Point defects in crystals that contain mercury: gap between filled and empty levels and maximum shift of a host atom

Calculations with PBE+D3(BJ) in VASP give the gap between filled and empty levels and maximum shift of a host atom of the 6 point defects in crystals that contain mercury listed in the table below.

| crystal | crystal structure | defect | gap between filled and empty levels (eV) | max. shift of a host atom (Å) |
|---|---|---|---|---|
| CdHgI4 | P-4m2 | Hg-on-Cd antisite, cell of 24 atoms | 1.3 | 0.025 |
| CdHg3I3Br5 | Pmm2 | Br interstitial, cell of 25 atoms | 0.0 | 1.505 |
| HgO | P3_121 | Hg vacancy, cell of 23 atoms | 0.1 | 0.778 |
| Hg2SiO4 | Fddd | Hg vacancy, cell of 27 atoms | 0.0 | 0.247 |
| MgHgI4 | P2_1/m | Mg vacancy, cell of 23 atoms | 1.5 | 1.681 |
| Cd2Hg2I5Cl3 | Pmm2 | I interstitial, cell of 25 atoms | 0.0 | 1.966 |

For the crystals at hand, the maximum shift of a host atom does not follow the gap between filled and empty levels in any recognisable way.